The table below covers 12 crystals that contain bismuth. Its columns give the mean nearest-neighbour distance and formation energy. None of these values was measured. They come from PBEsol calculations in VASP 6.6.1.

| crystal | mean nearest-neighbour distance (Å) | formation energy (eV/atom) |
|---|---|---|
| B3BiO6 (C2) | 1.45 | -2.23 |
| AlBiO4 (P-42_1m) | 1.95 | -1.67 |
| K2NbBiO6 (Pmm2) | 2.15 | -1.89 |
| NbSn2BiO6 (P4/mmm) | 2.21 | -1.41 |
| SrBiAsS6 (P312) | 2.46 | -0.30 |
| Be2GeSnBi4 (I-4) | 2.58 | 0.24 |
| Ga5BiSb4 (Cm) | 2.65 | -0.07 |
| Zn4Bi2S (P4/mmm) | 2.73 | 0.26 |
| BiSb6As (R3m) | 2.85 | 0.02 |
| GeBiSbTe4 (I-4m2) | 2.99 | -0.03 |
| BaYbMg4Bi4 (C2/m) | 3.00 | -0.59 |
| In2Bi (antifluorite) | 3.19 | 0.12 |

Zn4Bi2S has the highest formation energy in the table, at 0.26 eV/atom. B3BiO6 has the lowest formation energy, at -2.23 eV/atom. Compare the formation energy with the mean nearest-neighbour distance. On the whole, a higher formation energy comes with a larger mean nearest-neighbour distance.

Compare Be2GeSnBi4 with BaYbMg4Bi4. The formation energy is 0.24 eV/atom for Be2GeSnBi4 and -0.59 eV/atom for BaYbMg4Bi4. By the tendency, you would expect the opposite of what we find: the mean nearest-neighbour distance of Be2GeSnBi4 is smaller, 2.58 Å against 3.00 Å. The mean formation energy is -1.80 eV/atom for the 4 crystals that contain oxygen. It is -0.04 eV/atom for all the others.